Listed are 18 crystals of space group C2/m that contain sulfur together with their band gaps. The numbers come from calculations with r2SCAN+rVV10, run in VASP. The crystal structures were relaxed beforehand with PBE+D3(BJ), a different method from the one used for the values here. No calculation is behind the mean atomic mass. It is fixed by the composition given in the formula.

```
crystal      mean atomic mass (u)  band gap (eV)
Pt2Se3S                    109.86          0.000
TiSnS4                      49.14          0.000
TiTaTe2S2                   91.36          0.000
VSn2S6                      53.41          0.000
ReMoS4                      68.40          0.000
Bi4Te3S3                   131.49          0.000
PtSeS                      102.04          0.000
HfSnS4                      70.91          0.193
TiPtS4                      61.86          0.224
TiSn2S6                     53.07          0.358
ZrPtS4                      69.09          0.592
HfPtS4                      83.64          0.605
NiPS3                       37.17          0.618
MoSeS                       68.99          0.838
HfSeS                       96.51          0.858
ZrHf3S8                     73.60          1.068
ZrHf4S10                    75.05          1.092
Zn3Bi2S2Cl8                 64.12          2.972
```

In TiPtS4 0.224 eV, ZrPtS4 0.592 eV, HfPtS4 0.605 eV, a single element moves down its group from one entry to the next, and each step brings a rise in the band gap. In this table the band gap and the mean atomic mass show no clear relation to each other.